**Change in volume per atom and distance to the site's neighbours of point defects in crystals that contain silicon**

The table lists the change in volume per atom and distance to the site's neighbours of 9 point defects in crystals that contain silicon. All values were calculated with PET-OMAD-S in UPET 0.3.1.

<table>
<tr><th>crystal</th><th>crystal structure</th><th>defect</th><th>change in volume (%)</th><th>mean distance to neighbours (Å)</th></tr>
<tr><td>Zr2Si</td><td>I4/mcm</td><td>25% Ta</td><td>-4.6</td><td>3.13</td></tr>
<tr><td>ZrNi2Si2</td><td>I4/mmm</td><td>Ta-doped, cell of 25 atoms</td><td>-1.4</td><td>2.94</td></tr>
<tr><td>SiSn5</td><td>P-3m1</td><td>In-doped, cell of 36 atoms</td><td>-0.2</td><td>2.71</td></tr>
<tr><td>Pd6SiGe2</td><td>P-6</td><td>16.7% Ga</td><td>0.0</td><td>2.45</td></tr>
<tr><td>Os2Si3</td><td>Pbcn</td><td>Ge-doped, cell of 40 atoms</td><td>0.4</td><td>2.66</td></tr>
<tr><td>TaSiC2</td><td>R3m</td><td>Ga-doped, cell of 64 atoms</td><td>0.6</td><td>2.07</td></tr>
<tr><td>SrAg2Si2</td><td>I4/mmm</td><td>As-doped, cell of 25 atoms</td><td>0.8</td><td>2.40</td></tr>
<tr><td>CoSi2</td><td>fluorite</td><td>Re-doped, cell of 24 atoms</td><td>1.1</td><td>2.32</td></tr>
<tr><td>Si4GeC3</td><td>P-4m2</td><td>P-doped, cell of 32 atoms</td><td>4.0</td><td>2.20</td></tr>
</table>

The distance to the site's neighbours ranges from 2.07 Å for Ga-doped TaSiC2 to 3.13 Å for Zr2Si with 25% Ta. Compare the distance to the site's neighbours with the change in volume per atom. Where the distance to the site's neighbours is larger, the change in volume per atom tends to be smaller. The tendency does not hold for Re-doped CoSi2 and Ga-doped TaSiC2. The distance to the site's neighbours of Re-doped CoSi2 is 2.32 Å, that of Ga-doped TaSiC2 is 2.07 Å. The change in volume per atom of Re-doped CoSi2 is 1.1 %, that of Ga-doped TaSiC2 is 0.6 %, so it is larger for Re-doped CoSi2.